The following values of the mean nearest-neighbour distance, density and formation energy refer to 7 crystals that contain zinc and were obtained from r2SCAN+rVV10 calculations performed with the unnamed code. The mean atomic mass in the table is not a result of the calculations but follows directly from the chemical formula.

```
crystal      structure  mean nearest-neighbour distance (Å)  density (g/cm³)  formation energy (eV/atom)  mean atomic mass (u)
ZnMoO4          I4_1/a                                1.829              5.7                       -1.95                 37.55
Y2ZnNiO6           R-3                                1.950              6.2                       -2.60                 39.79
ZnCoS2           P-4m2                                2.345              4.2                       -0.54                 47.11
ZnS             P6_222                                2.365              4.6                       -0.86                 48.72
ZnWO4           I4_1/a                                1.842              8.0                       -2.06                 52.20
ZnCd2O3           Imm2                                2.037              6.5                       -1.33                 56.37
Zn5HgTe3Se3       P3m1                                2.524              6.1                       -0.55                 95.60
```

Crystals with a higher formation energy tend, on the whole, to have a larger mean nearest-neighbour distance as well. The tendency does not hold for ZnMoO4 and Y2ZnNiO6. With a formation energy of -1.95 eV/atom, ZnMoO4 exceeds Y2ZnNiO6 (-2.60 eV/atom) in this respect, but its mean nearest-neighbour distance of 1.829 Å is smaller than that of Y2ZnNiO6, which is 1.950 Å. Separating the 4 crystals that contain oxygen from the others gives mean formation energy values of -1.99 eV/atom and -0.65 eV/atom respectively.